Calculated surface energy and minimum direct gap of films with (100) faces that contain oxygen

This data set lists the surface energy and minimum direct gap of 18 films with (100) faces that contain oxygen. All values were calculated with PBE in CP2K 2026.2.

```
crystal         crystal structure    film  surface energy (J/m²)  minimum direct gap (eV)
MgSiO3(100)                  C2/m   6.3 Å                    0.2                    4.972
ZrO2(100)                P4_2/mnm   4.9 Å                    1.0                    4.362
SiGeO4(100)                  P2_1   4.4 Å                    0.5                    4.133
Sr2ZrHfO6(100)               I4/m  11.6 Å                    1.1                    3.905
ZrSiO4(100)                 I-4m2   9.3 Å                    0.7                    2.974
Sr2ZrTiO6(100)               I4/m  11.4 Å                    1.0                    2.950
YNbO4(100)                   P2_1  15.6 Å                    0.9                    2.847
ScPO4(100)                    I-4  11.4 Å                    0.8                    2.693
TaNbO5(100)                Pmn2_1   5.8 Å                    0.6                    2.560
AlBiO3(100)                  C2/m  11.8 Å                    0.3                    2.550
TiO2(100)                P4_2/mnm   9.3 Å                    0.6                    2.378
Mg2ZnO3(100)                 C2/m   6.4 Å                    0.8                    2.311
GeO2(100)                  rutile   8.9 Å                    0.8                    1.730
GeSnO4(100)               P-42_1m   7.0 Å                    0.9                    1.665
LaTaSi2O8(100)              I-4m2   3.5 Å                    0.8                    1.626
HfSnO4(100)                  Cmmm   6.8 Å                    0.7                    1.613
LuTiClO3(100)                C2/m  14.3 Å                    1.0                    1.275
MgZnO2(100)                  Pmmn   7.6 Å                    1.8                    0.502
```

Within this table, surface energy and minimum direct gap show no clear relationship. Taking only the 4 crystals that contain zirconium, the mean minimum direct gap comes to 3.548 eV. The other crystals give a mean of 2.347 eV. MgSiO3(100) has the largest minimum direct gap of all entries, at 4.972 eV. At the other end is MgZnO2(100), with 0.502 eV.